Below are 13 crystals of space group Pmmn with their formation energy, mean nearest-neighbour distance and density. The values come from calculations with r2SCAN, run in VASP. The mean atomic mass comes from the chemical formula, not from the calculations.

```
crystal,formation energy (eV/atom),mean nearest-neighbour distance (Å),density (g/cm³),mean atomic mass (u)
Cu3Bi,0.1807,2.56,10.3,100
PtRu5,0.0114,2.63,14.0,117
Ni3Mo,-0.0555,2.48,9.8,68
VNi3,-0.2192,2.46,8.7,57
NbNi3,-0.2879,2.51,9.2,67
TaNi3,-0.3307,2.50,12.3,89
ScTaZnAs,-0.4104,2.61,8.1,92
ZrHfC2,-1.1232,2.32,9.6,73
Ti2NbN3,-1.7098,2.12,6.4,38
HfTiN2,-1.9746,2.16,9.9,64
ZrHfN2,-1.9991,2.26,10.5,74
Hf2GeSnO8,-2.8189,1.97,8.1,56
ZrNbO4,-3.1807,2.05,6.3,41
```

In general, the larger the mean nearest-neighbour distance, the higher the mean atomic mass. Not every pair fits. For NbNi3 the mean nearest-neighbour distance is 2.51 Å, for ZrHfN2 it is 2.26 Å, so NbNi3 has the larger mean nearest-neighbour distance. Its mean atomic mass, 67 u, is still lower than that of ZrHfN2, 74 u.

The mean nearest-neighbour distance shows no steady trend along VNi3 2.46 Å, NbNi3 2.51 Å, TaNi3 2.50 Å, where one element moves down its group. The mean nearest-neighbour distance is largest for PtRu5 (2.63 Å) and smallest for Hf2GeSnO8 (1.97 Å).